## Films that contain platinum compared by work function, density of states near the Fermi level and surface energy

The table below lists the work function, density of states near the Fermi level and surface energy of 12 films that contain platinum, calculated with PBE in Quantum ESPRESSO.

```
crystal,crystal structure,film,work function (eV),DOS within 0.2 eV of the Fermi level (states/eV per atom),surface energy (J/m²)
MnPt3(111),Cu3Au type,11.3 Å,5.2,0.905,1.7
Fe2NiPt3(001),P2/m,13.2 Å,5.1,1.019,1.8
NiPtRu2(110),P4mm,5.7 Å,5.0,1.269,2.5
Cu2Pt(100),C2/m,11.9 Å,4.9,0.543,1.8
NiPtSi2(100),Pmn2_1,8.8 Å,4.9,0.448,1.6
Pt3Te4(10-11),R-3m,10.3 Å,4.8,0.529,0.7
TiPtGe2(010),Pmc2_1,12.9 Å,4.8,0.765,1.3
PdPtTe2(11-20),R3m,8.0 Å,4.8,0.616,0.6
NiPtSiGe(010),P2_1/m,7.2 Å,4.7,0.558,1.4
Ti2ZnPt(110),P4mm,6.8 Å,4.4,1.108,1.6
PdPtBiSb(11-20),P3m1,8.5 Å,4.3,0.367,0.6
PtRhPb4(110),Cmme,7.6 Å,3.9,0.752,0.6
```

The 4 crystals that contain nickel have a mean surface energy of 1.8 J/m², the others one of 1.1 J/m². A larger work function tends to come with a higher surface energy in this table. It does not hold for Pt3Te4(10-11) and Ti2ZnPt(110). Here the crystal with the larger work function, Pt3Te4(10-11) (4.8 eV against 4.4 eV), is also the one whose surface energy is lower (0.7 J/m² against 1.6 J/m²).